Here we look at 8 point defects in crystals that contain tellurium. For each one, the distance to the site's neighbours and change in volume per atom were calculated with PBEsol, using Quantum ESPRESSO 7.5.

```
crystal,crystal structure,defect,mean distance to neighbours (Å),change in volume (%)
PbTe,rock salt,"Br-doped, cell of 32 atoms",3.27,0.03
Cd5Te4Se,R3m,8.33% Sb,2.74,-0.29
Ca4Te3Se,Pm-3m,"Sr-doped, cell of 32 atoms",3.17,1.03
LaAsTe,Pnma,25% Se,2.54,1.22
Cd2TeSe,P-4m2,25% Sb,2.74,1.95
MgCd4Te5,I-4m2,20% Sb,2.81,-1.01
ReTeS,F-43m,12.5% As,2.48,0.02
HgTe,P3_121,"Cl-doped, cell of 24 atoms",3.05,-1.43
```

For these crystals, the change in volume per atom and the distance to the site's neighbours do not appear to be related in any clear way. If we pick out the 3 crystals that contain selenium, their average change in volume per atom is 0.90 %. For the others, it is -0.23 %.